Table of maximum zone-centre phonon frequency without LO shift, mean nearest-neighbour distance and Fermi velocity for crystals of space group P4/mmm

Calculations with r2SCAN in the unnamed plane-wave code gave the maximum zone-centre phonon frequency without LO shift, mean nearest-neighbour distance and Fermi velocity of 9 crystals of space group P4/mmm. The table shows the results.

| crystal | max. phonon at Γ, no LO shift (cm⁻¹) | mean nearest-neighbour distance (Å) | mean Fermi velocity (×10⁵ m/s) |
|---|---|---|---|
| ZrVB2 | 715.0 | 2.293 | 6.61 |
| CdSnSe2 | 121.8 | 2.923 | 7.63 |
| TiAl | 309.9 | 2.815 | 4.10 |
| TaAl2Rh | 365.9 | 2.759 | 5.32 |
| TiTa2Al | 299.2 | 2.811 | 2.98 |
| Co2AgW | 274.2 | 2.571 | 2.12 |
| GaAuTeSe | 183.3 | 2.795 | 10.80 |
| HfNbC2 | 614.5 | 2.274 | 7.52 |
| AgAu | 151.9 | 2.876 | 12.60 |

In most cases, a larger mean nearest-neighbour distance comes with a lower maximum zone-centre phonon frequency without LO shift. An exception is TiAl. Its mean nearest-neighbour distance of 2.815 Å is larger than the 2.571 Å of Co2AgW. Its maximum zone-centre phonon frequency without LO shift of 309.9 cm⁻¹ is higher than the 274.2 cm⁻¹ of Co2AgW.